# Calculated substitution energy and distance to the site's neighbours of point defects in crystals that contain magnesium

The table lists the substitution energy and distance to the site's neighbours of 8 point defects in crystals that contain magnesium, which we calculate with HSE06 in VASP.

```
crystal     crystal structure                      defect  substitution energy (eV)  mean distance to neighbours (Å)
Mg3BN3               P6_3/mmc  Se-doped, cell of 56 atoms                       1.8                           2.4296
MgTe                 wurtzite  Ti-doped, cell of 48 atoms                       0.8                           2.8263
MgSe              zinc blende   W-doped, cell of 54 atoms                       6.0                           2.5844
Mg2Si2AsP3                 C2  Te-doped, cell of 64 atoms                       1.2                           2.7057
MgHgTe2                 I-42d  As-doped, cell of 40 atoms                       1.9                           2.5731
Ba2MgAs2               Cmc2_1  Sr-doped, cell of 30 atoms                       0.0                           3.2770
Mg8SiGe3                Pm-3m  Sb-doped, cell of 24 atoms                       0.1                           2.9156
MgO                 rock salt  Ga-doped, cell of 32 atoms                       5.1                           2.1919
```

Crystals with a higher substitution energy tend to have a smaller distance to the site's neighbours, although the trend is not strict. Compared with Se-doped Mg3BN3, W-doped MgSe has a higher substitution energy (6.0 eV against 1.8 eV) but a larger distance to the site's neighbours (2.5844 Å against 2.4296 Å), contrary to the trend.

We consider neutral defects only, and the energies assume atoms exchanged with the pure elements.